### Computed minimum direct gap and surface energy for a set of films with (110) faces

This entry collects minimum direct gap and surface energy for 18 films with (110) faces. The values come from PBEsol calculations carried out in VASP.

```
crystal       crystal structure    film  minimum direct gap (eV)  surface energy (J/m²)
Si2N2O(110)              Cmc2_1   4.7 Å                    3.573                   1.91
MgSiN2(110)               I-42d   8.1 Å                    2.669                   2.22
InN(110)            zinc blende   5.3 Å                    0.749                   1.50
LiInO2(110)            I4_1/amd   7.7 Å                    1.560                   1.52
RbBr(110)             CsCl type  11.5 Å                    3.699                   0.17
BaLi4P2(110)           I4_1/amd   6.6 Å                    1.073                   0.65
Mg2CdO3(110)             I4/mmm   6.7 Å                    2.211                   0.66
SiN2(110)                  Pa-3   9.4 Å                    0.727                   4.63
HfSiO4(110)               F-43m  11.7 Å                    0.928                   1.60
MgGeAs2(110)              I-42d   4.2 Å                    1.155                   0.56
SnSeS(110)               I4_1md   7.9 Å                    0.685                   0.33
NaC(110)               I4_1/acd   9.5 Å                    3.270                   0.45
SiO2(110)                rutile   8.9 Å                    3.536                   1.47
Ba2S3(110)               I4_1md   4.2 Å                    1.797                   0.39
CuBr(110)           zinc blende  11.9 Å                    1.235                  −0.01
SnS2(110)                 I-42d   6.1 Å                    1.175                   0.29
HfTiO4(110)            I4_1/amd   9.5 Å                    3.143                   0.97
NaCl(110)             rock salt   5.9 Å                    4.097                   0.37
```

The surface energy ranges from −0.01 J/m² for CuBr(110) to 4.63 J/m² for SiN2(110). No clear trend links the surface energy to the minimum direct gap among these crystals. Splitting the table, the 4 crystals that contain nitrogen give a mean surface energy of 2.56 J/m², while the others give 0.67 J/m².